For 8 crystals of space group I4_1/amd, the table gives the mean nearest-neighbour distance, density and formation energy as calculated with PBE in CP2K.

```
crystal	mean nearest-neighbour distance (Å)	density (g/cm³)	formation energy (eV/atom)
HfTiO4	1.86	6.5	-3.227
RhO2	2.00	6.1	-0.561
HfTiSe4	2.42	5.7	-0.925
YScN2	2.29	5.1	-1.832
LaPO4	1.72	4.6	-2.913
HfTiS4	2.29	4.4	-1.225
YPO4	1.69	4.1	-2.957
SrSi2	2.62	3.5	-0.310
```

Where the mean nearest-neighbour distance is larger, the formation energy is mostly higher as well. Against this tendency, YScN2 has a larger mean nearest-neighbour distance than RhO2 (2.29 Å and 2.00 Å) and still a lower formation energy (−1.832 eV/atom and −0.561 eV/atom). The formation energy ranges from −3.227 eV/atom for HfTiO4 to −0.310 eV/atom for SrSi2.